# Electron affinity, band gap and ionisation energy of films that contain titanium

This table gives calculated electron affinity, band gap and ionisation energy of 9 films that contain titanium. The calculations were done with PBEsol in GPAW 26.7.0.

```json
[
  {"crystal": "TiSnSe4(110)", "crystal structure": "Imma", "film": "7.8 Å", "electron affinity (eV)": 5.473, "band gap (eV)": 0.24, "ionisation energy (eV)": 5.7},
  {"crystal": "TiSnS4(110)", "crystal structure": "–", "film": "8 Å, S at the surface", "electron affinity (eV)": 5.506, "band gap (eV)": 0.59, "ionisation energy (eV)": 6.1},
  {"crystal": "Ti3SeO5(001)", "crystal structure": "–", "film": "14 Å, Se at the surface", "electron affinity (eV)": 5.090, "band gap (eV)": 1.57, "ionisation energy (eV)": 6.7},
  {"crystal": "Ti2SeO3(001)", "crystal structure": "–", "film": "9 Å, Se at the surface", "electron affinity (eV)": 5.025, "band gap (eV)": 1.64, "ionisation energy (eV)": 6.7},
  {"crystal": "TiO2(001)", "crystal structure": "Pbcn", "film": "7.3 Å", "electron affinity (eV)": 4.489, "band gap (eV)": 2.18, "ionisation energy (eV)": 6.7},
  {"crystal": "ZrTiO4(001)", "crystal structure": "C2/m", "film": "14.4 Å", "electron affinity (eV)": 3.676, "band gap (eV)": 2.62, "ionisation energy (eV)": 6.3},
  {"crystal": "HfTiO4(100)", "crystal structure": "C2/m", "film": "12.1 Å", "electron affinity (eV)": 4.333, "band gap (eV)": 3.10, "ionisation energy (eV)": 7.4},
  {"crystal": "La2MgTiO6(010)", "crystal structure": "P2_1/c", "film": "5.6 Å", "electron affinity (eV)": 1.947, "band gap (eV)": 3.33, "ionisation energy (eV)": 5.3},
  {"crystal": "KLaTiO4(100)", "crystal structure": "P4/nmm", "film": "3.8 Å", "electron affinity (eV)": 1.722, "band gap (eV)": 3.64, "ionisation energy (eV)": 5.4}
]
```

Crystals with larger band gaps mostly have smaller electron affinities. The trend does not always hold. TiSnS4(110) has a larger band gap than TiSnSe4(110) (0.59 eV against 0.24 eV), yet its electron affinity is larger: 5.506 eV compared with 5.473 eV.

A mean band gap of 1.15 eV holds for the 3 crystals that contain selenium. The rest average 2.58 eV. No crystal in the table exceeds the band gap of KLaTiO4(100), 3.64 eV, and none falls below that of TiSnSe4(110), 0.24 eV.